## Computed density of states near the Fermi level and defect formation energy for a set of point defects in crystals that contain palladium

Listed below are 15 point defects in crystals that contain palladium, each with its density of states near the Fermi level and defect formation energy as calculated with PBEsol in Quantum ESPRESSO.

| crystal | crystal structure | defect | DOS within 0.4 eV of the Fermi level (states/eV per atom) | defect formation energy (eV) |
|---|---|---|---|---|
| ZnAl6Pd | Pmmm | O interstitial, cell of 33 atoms | 0.34 | -3.446 |
| ZnPd6Pb | P4/mmm | Zn-on-Pd antisite (site 2 of 2), cell of 32 atoms | 0.70 | -0.824 |
| AgPd2Sn2 | P3m1 | Pd-on-Ag antisite, cell of 30 atoms | 0.34 | -0.375 |
| PdSe | NiAs type | Pd vacancy, cell of 35 atoms | 0.55 | 0.391 |
| Pd2Si | P-62m | H interstitial, cell of 28 atoms | 0.15 | 0.558 |
| PdPtGe | P-62m | Pd vacancy, cell of 26 atoms | 0.24 | 1.032 |
| Li4Pd3Pt3B2 | P2_1 | B vacancy (site 1 of 2), cell of 23 atoms | 0.32 | 1.109 |
| PdSb | NiAs type | Sb-on-Pd antisite, cell of 32 atoms | 0.45 | 1.264 |
| BaPd2 | cubic Laves | Pd vacancy, cell of 23 atoms | 0.29 | 1.615 |
| BaPd2As2 | P4/mmm | As vacancy, cell of 29 atoms | 0.46 | 1.688 |
| PdPtTe2Se2 | P3m1 | Pt vacancy, cell of 23 atoms | 0.42 | 1.721 |
| PdSbSe | P2_13 | N interstitial, cell of 25 atoms | 0.41 | 2.822 |
| CaPd2P2 | I4/mmm | Ca vacancy, cell of 24 atoms | 0.42 | 3.416 |
| LaZnPd2 | P6_3/mmc | La vacancy, cell of 31 atoms | 0.46 | 3.983 |
| NiPdP | P-62m | C interstitial, cell of 28 atoms | 0.53 | 4.248 |

Within this set, knowing the density of states near the Fermi level gives no clear indication of the defect formation energy. With 4.248 eV, the C interstitial in NiPdP has the highest defect formation energy in the table, and the O interstitial in ZnAl6Pd has the lowest, at -3.446 eV. Averaged over the 3 crystals that contain zinc, the defect formation energy comes to -0.096 eV, while the others average 1.624 eV. Defect energies refer to neutral defects, with atoms exchanged with the pure elements.